Computed density of states near the Fermi level, lattice parameter a and formation energy for crystals of space group R3m that contain tin

Below are calculated density of states near the Fermi level, lattice parameter a and formation energy for 10 crystals of space group R3m that contain tin. The values come from optB88-vdW calculations run in CP2K.

<table>
<tr><th>crystal</th><th>DOS within 0.2 eV of the Fermi level (states/eV per atom)</th><th>a (Å)</th><th>formation energy (eV/atom)</th></tr>
<tr><td>Sc2GeSnTe5</td><td>0.208</td><td>4.180</td><td>-0.77</td></tr>
<tr><td>Ga3Pt2Sn</td><td>0.380</td><td>4.339</td><td>-0.46</td></tr>
<tr><td>In3Pt2Sn</td><td>0.405</td><td>4.626</td><td>-0.41</td></tr>
<tr><td>Cd3Pt2Sn</td><td>0.470</td><td>4.595</td><td>-0.26</td></tr>
<tr><td>In2GeSnTe5</td><td>0.305</td><td>4.338</td><td>-0.24</td></tr>
<tr><td>HgSnTeSe</td><td>0.417</td><td>4.379</td><td>-0.20</td></tr>
<tr><td>Hg3Pt2Sn</td><td>0.468</td><td>4.625</td><td>-0.01</td></tr>
<tr><td>Si3GeSn2C4</td><td>0.178</td><td>3.210</td><td>0.30</td></tr>
<tr><td>Si3Sn2C5</td><td>0.148</td><td>3.128</td><td>0.71</td></tr>
<tr><td>Zn2Sn2C3</td><td>0.151</td><td>3.595</td><td>0.95</td></tr>
</table>

A larger lattice parameter a mostly goes with a higher density of states near the Fermi level. In3Pt2Sn has a larger lattice parameter a than Cd3Pt2Sn, 4.626 Å against 4.595 Å, but a lower density of states near the Fermi level, 0.405 states/eV per atom against 0.470 states/eV per atom. This runs against the trend. Splitting the table into the 3 crystals that contain carbon and the rest gives mean densities of states near the Fermi level of 0.159 states/eV per atom and 0.379 states/eV per atom.